Listed here are the outward shift of the neighbours, maximum gap near the Fermi level, defect formation energy and maximum shift of a host atom of 10 point defects in crystals that contain magnesium, each value calculated with PBEsol in the unnamed plane-wave code.

\begin{tabular}{lrrrrrr}
\hline
crystal & crystal structure & defect & mean outward shift of neighbours (Å) & max. gap near the Fermi level (eV) & defect formation energy (eV) & max. shift of a host atom (Å) \\
\hline
Mg3Zn2O5 & R-3m & O vacancy (next to 6 Mg), cell of 39 atoms & 0.0 & 0.91 & 6.72 & 0.0 \\
MgZnCd2S4 & P3m1 & S vacancy (next to 1 Mg and 3 Zn), cell of 31 atoms & 0.0 & 1.13 & 3.88 & 0.7 \\
Mg3ZnO4 & Cmmm & Zn-on-Mg antisite (site 2 of 2), cell of 32 atoms & 0.0 & 3.09 & 2.82 & 0.0 \\
MgZnO2 & R-3m & O vacancy, cell of 63 atoms & -0.1 & 1.83 & 5.12 & 0.2 \\
Mg5ZnO6 & Cm & Mg vacancy (site 4 of 5), cell of 35 atoms & 0.2 & 2.73 & 8.17 & 0.2 \\
MgS & P6\_3mc & Mg vacancy (site 2 of 4), cell of 47 atoms & 0.1 & 2.86 & 6.24 & 0.1 \\
MgCdTe2 & P3m1 & Te vacancy (next to 3 Cd and 1 Mg), cell of 35 atoms & -0.2 & 1.23 & 2.78 & 1.4 \\
MgGaInTe4 & I-4 & In-on-Ga antisite, cell of 35 atoms & 0.2 & 1.19 & 0.06 & 0.2 \\
MgAlGaSe4 & I-4 & Se-on-Mg antisite, cell of 35 atoms & 0.1 & 1.26 & 3.73 & 0.3 \\
Mg6NiO8 & Fm-3m & Mg vacancy, cell of 29 atoms & 0.1 & 1.05 & 8.45 & 0.1 \\
\hline
\end{tabular}

Knowing the defect formation energy of a crystal in this table tells little about its maximum gap near the Fermi level. All defects are treated as neutral. Their energies refer to exchange of atoms with the pure elements.